The density of states near the Fermi level, mean nearest-neighbour distance, formation energy and density given here for 7 crystals of space group Cmmm were calculated, with TPSS as the method and VASP 6.6.1 as the code.

| crystal | DOS within 0.2 eV of the Fermi level (states/eV per atom) | mean nearest-neighbour distance (Å) | formation energy (eV/atom) | density (g/cm³) |
|---|---|---|---|---|
| AgMo | 0.7 | 2.660 | 0.50 | 10.550 |
| HfSi | 0.4 | 2.725 | -0.51 | 9.996 |
| Ga3Ni5 | 0.5 | 2.445 | -0.43 | 9.039 |
| InWO4 | 0.2 | 1.998 | -1.77 | 8.093 |
| Ni5Si3 | 0.4 | 2.350 | -0.54 | 7.324 |
| NaLiTa2Se6 | 0.2 | 2.637 | -0.70 | 6.095 |
| NaLiTa2S6 | 0.2 | 2.511 | -0.89 | 4.746 |

The highest density belongs to AgMo, at 10.550 g/cm³. The lowest belongs to NaLiTa2S6, at 4.746 g/cm³. As a rule, the density of states near the Fermi level tends to be higher where the density is higher. An example that does not fit is HfSi, whose density (9.996 g/cm³) is higher than that of Ga3Ni5 (9.039 g/cm³), although its density of states near the Fermi level (0.4 states/eV per atom) is lower than that of Ga3Ni5 (0.5 states/eV per atom).